# Minimum direct gaps of crystals that contain scandium

The table lists the minimum direct gaps of 10 crystals that contain scandium, calculated with r2SCAN0 in the unnamed code. The crystal structures come from an earlier relaxation with PBE. The formula alone fixes the mean atomic mass, so this column does not depend on the calculations.

<table>
<tr><th>crystal</th><th>structure</th><th>mean atomic mass (u)</th><th>minimum direct gap (eV)</th></tr>
<tr><td>Sc2P3H3O9</td><td>P6_3/m</td><td>19</td><td>7.9</td></tr>
<tr><td>ScAlO3</td><td>R3c</td><td>24</td><td>7.9</td></tr>
<tr><td>LaSc2GaO6</td><td>R3</td><td>39</td><td>7.3</td></tr>
<tr><td>ScTaO4</td><td>P2/c</td><td>48</td><td>6.8</td></tr>
<tr><td>ScTaO4</td><td>C2/c</td><td>48</td><td>6.6</td></tr>
<tr><td>ScTaO4</td><td>P-4m2</td><td>48</td><td>5.4</td></tr>
<tr><td>ScGa5N6</td><td>P3m1</td><td>40</td><td>4.0</td></tr>
<tr><td>Sc7AlN8</td><td>C2/m</td><td>28</td><td>3.2</td></tr>
<tr><td>Sc7InN8</td><td>C2/m</td><td>34</td><td>3.1</td></tr>
<tr><td>Sc7GaN8</td><td>C2/m</td><td>31</td><td>3.1</td></tr>
</table>

If we average over the 6 crystals that contain oxygen, we obtain a minimum direct gap of 7.0 eV. The remaining crystals give 3.4 eV. Across the table, the mean atomic mass and the minimum direct gap vary without any evident connection.